**Crystals that contain oxygen: computed band gaps**

Below are the band gaps of 11 crystals that contain oxygen. These were computed, not measured. We used PBE as run in Quantum ESPRESSO 7.5. Before these calculations, the structures were relaxed with r2SCAN. We did not calculate the mean atomic mass. We read it off the chemical formula.

```
crystal             band gap (eV)  mean atomic mass (u)
HfO2 (Fd-3m)                 4.60                  70.2
Ba3WO6 (Fm-3m)               2.74                  69.2
ZrHfSn2O8 (P-1)              2.71                  52.9
HfSnO4 (P2_1/c)              2.71                  60.2
Zr2HfPb3O9 (Cmmm)            2.47                  75.1
HfTiGe2O6 (Fm-3m)            1.74                  46.8
WO3 (P2_1/c)                 1.65                  58.0
TiNbW2O8 (Pmmm)              0.00                  53.0
SrCu2O3 (Cmmm)               0.00                  43.8
BaSrTiNbO6 (F-43m)           0.00                  46.2
CuAsO (Pnma)                 0.00                  51.5
```

A similar mean atomic mass did not mean a similar band gap. HfO2 and Ba3WO6 had mean atomic mass values of 70.2 u and 69.2 u, but band gap values of 4.60 eV and 2.74 eV. A higher mean atomic mass generally went with a larger band gap. This was a tendency, not a strict rule. The tendency failed for TiNbW2O8 and HfTiGe2O6. TiNbW2O8 had a higher mean atomic mass (53.0 u against 46.8 u). But its band gap of 0.00 eV was smaller than the 1.74 eV of HfTiGe2O6. Zr2HfPb3O9 and Ba3WO6 also broke the trend. The mean atomic mass of Zr2HfPb3O9 was 75.1 u, and that of Ba3WO6 was 69.2 u. So Zr2HfPb3O9 had the higher mean atomic mass. Even so, its band gap of 2.47 eV was smaller than the 2.74 eV of Ba3WO6. The 5 crystals that contain hafnium had a mean band gap of 2.85 eV. The others averaged 0.73 eV.